**Crystals that contain indium: volume per atom, maximum zone-centre phonon frequency without LO shift and minimum direct gap**

This table collects the calculated volume per atom, maximum zone-centre phonon frequency without LO shift and minimum direct gap of 13 crystals that contain indium. All values come from r2SCAN calculations carried out in the unnamed plane-wave code.

```
crystal       structure  volume per atom (Å³)  max. phonon at Γ, no LO shift (cm⁻¹)  minimum direct gap (eV)
GaIn2As3           Imm2                 26.47                                249.63                      0.2
AlGaIn2Sb3As         Cm                 30.34                                325.31                      0.4
Al2In3Sb5           R3m                 32.83                                317.80                      0.6
ZnInAsSe            R3m                 25.83                                233.57                      0.6
In3AsP2            Imm2                 26.63                                326.41                      0.7
In5AsP4             I-4                 26.28                                337.52                      0.8
Y3In2N5            Immm                 13.92                                586.57                      1.3
In2CdSiO6           R-3                 11.36                                737.33                      2.0
Sc2InN3            Immm                 11.80                                559.80                      2.1
Y2InCu3O6          C2/m                 14.81                                673.20                      2.2
YGaIn2O6          P-6m2                 13.11                                689.51                      2.3
Sc2Ga2InN5         C2/m                 10.89                                671.20                      2.5
In2Si2O7           C2/m                 11.99                               1153.95                      3.6
```

On the whole, a larger minimum direct gap goes with a smaller volume per atom. Compare YGaIn2O6 with In2CdSiO6: the minimum direct gap is 2.3 eV for YGaIn2O6 and 2.0 eV for In2CdSiO6, so larger for YGaIn2O6, whereas the volume per atom of YGaIn2O6, 13.11 Å³, is larger than that of In2CdSiO6, 11.36 Å³. The volume per atom ranges from 10.89 Å³ for Sc2Ga2InN5 to 32.83 Å³ for Al2In3Sb5.